**Minimum optical phonon frequency, Debye temperature and mean nearest-neighbour distance in a set of crystals of space group Pmn2_1**

Here I report calculated minimum optical phonon frequency, Debye temperature and mean nearest-neighbour distance for 19 crystals of space group Pmn2_1. All values come from SevenNet-0 calculations carried out in SevenNet.

| crystal | min. optical phonon at Γ (cm⁻¹) | elastic Debye temperature (K) | mean nearest-neighbour distance (Å) |
|---|---|---|---|
| TaRuO4 | 56.51 | 394.7 | 1.944 |
| YTi2AgO6 | 61.80 | 439.2 | 1.988 |
| NiPdB | 87.38 | 231.6 | 2.006 |
| Ni2SiGe | 91.53 | 303.2 | 2.341 |
| Al2SeS | 48.42 | 228.9 | 2.371 |
| NiPtSiGe | 52.19 | 224.7 | 2.394 |
| FePI | 84.14 | 288.8 | 2.396 |
| PdRuSiGe | 60.14 | 287.2 | 2.442 |
| PdPtSi2 | 42.60 | 234.2 | 2.446 |
| FeAsI | 86.04 | 308.3 | 2.446 |
| ZrNiSi2 | 104.84 | 377.9 | 2.489 |
| Mo2AsP | 82.64 | 326.1 | 2.494 |
| Ti2Pd2SiGe | 69.94 | 284.1 | 2.524 |
| Ti2Pt2SiGe | 36.27 | 190.0 | 2.531 |
| AlCuTe2 | 42.88 | 192.6 | 2.583 |
| In2SeS | 19.25 | 157.6 | 2.606 |
| Mg2TeSe | 44.35 | 212.0 | 2.657 |
| Tl2Ag2AsCl | 12.07 | 93.5 | 2.677 |
| NaBiSeS | 30.33 | 168.0 | 2.868 |

Of all entries, YTi2AgO6 has the highest Debye temperature (439.2 K) and Tl2Ag2AsCl the lowest (93.5 K). Crystals with a higher Debye temperature tend to have a higher minimum optical phonon frequency as well. An exception is found for TaRuO4 and NiPdB: the Debye temperature of TaRuO4 is higher (394.7 K against 231.6 K), yet its minimum optical phonon frequency is lower (56.51 cm⁻¹ against 87.38 cm⁻¹). NiPdB and PdPtSi2 have nearly the same Debye temperature (231.6 K and 234.2 K) but clearly different minimum optical phonon frequencies (87.38 cm⁻¹ and 42.60 cm⁻¹). The mean Debye temperature is 184.8 K for the 3 crystals that contain sulfur and 274.3 K for those that do not.